**Lattice parameter c and formation energy for a set of crystals of space group Pnnm that contain germanium**

The lattice parameter c and formation energy of 12 crystals of space group Pnnm that contain germanium were calculated with PBE in VASP 6.6.1, and the results are collected in the following table.

```
crystal	c (Å)	formation energy (eV/atom)
SmFeRe3Ge2	4.086	-0.23
SmMn4Ge2	4.007	-0.27
TmV4SiGe	4.261	-0.28
ErV4SiGe	4.268	-0.28
SmFe4Ge2	4.100	-0.30
NdFe2Co2Ge2	4.027	-0.31
ErFe4Ge2	4.081	-0.32
PtGe2	2.998	-0.34
SmMn4SiGe	3.919	-0.35
Sr2NiGe3	3.968	-0.46
Pr3Ni2Au6Ge3	4.526	-0.54
Nd2MnGe2P	4.045	-0.74
```

The largest lattice parameter c in the table belongs to Pr3Ni2Au6Ge3 (4.526 Å), the smallest lattice parameter c to PtGe2 (2.998 Å). Formation energy and lattice parameter c do not appear to be related in any clear way here.

Not all of these crystals are necessarily makeable, and calculations of this kind do not decide the matter. Some exist only on paper.